## Calculated change in volume per atom and density of states near the Fermi level for point defects in crystals that contain aluminium

The change in volume per atom and density of states near the Fermi level below were calculated for 18 point defects in crystals that contain aluminium with PBEsol, using the unnamed code.

```
crystal    crystal structure                      defect  change in volume (%)  DOS within 0.4 eV of the Fermi level (states/eV per atom)
La2Al3In                Pmm2  Ge-doped, cell of 24 atoms                   3.7                                                       0.64
Mn2AlB2                 Cmmm                      10% Pb                   2.8                                                       0.60
Al3NiCuPt                R3m  Au-doped, cell of 24 atoms                   2.2                                                       0.46
AlPt3             Cu3Au type  Pb-doped, cell of 32 atoms                   2.1                                                       0.57
Al7Cu                   P2/m  Sn-doped, cell of 32 atoms                   2.0                                                       0.40
NbAl3                 I4/mmm                    6.67% In                   1.9                                                       0.19
Al3Cu2                 P-3m1  In-doped, cell of 30 atoms                   1.9                                                       0.27
AlAs               rock salt  Cd-doped, cell of 32 atoms                   1.3                                                       0.39
Al3Ni                   Cmmm                    12.5% Pd                   1.0                                                       0.42
AlRu               CsCl type   W-doped, cell of 64 atoms                   0.6                                                       0.72
AlCu                    C2/m  Ge-doped, cell of 30 atoms                   0.4                                                       0.23
Al3Cu4                  R-3m                    8.33% Ge                   0.2                                                       0.31
AlNi               CsCl type                    3.12% Ga                   0.1                                                       0.47
Al2Cu                   Cmcm  Ga-doped, cell of 36 atoms                   0.0                                                       0.34
Ti2Al3Co                Pmm2                    8.33% Ga                  −0.3                                                       0.80
Al2NiRu              Heusler  Si-doped, cell of 32 atoms                  −0.4                                                       0.40
Al3Cu                   C2/m  Si-doped, cell of 36 atoms                  −0.4                                                       0.34
Al4CoNi3               Im-3m   B-doped, cell of 32 atoms                  −2.1                                                       0.56
```

No clear trend connects change in volume per atom with density of states near the Fermi level in this table. The change in volume per atom ranges from −2.1 % for B-doped Al4CoNi3 to 3.7 % for Ge-doped La2Al3In.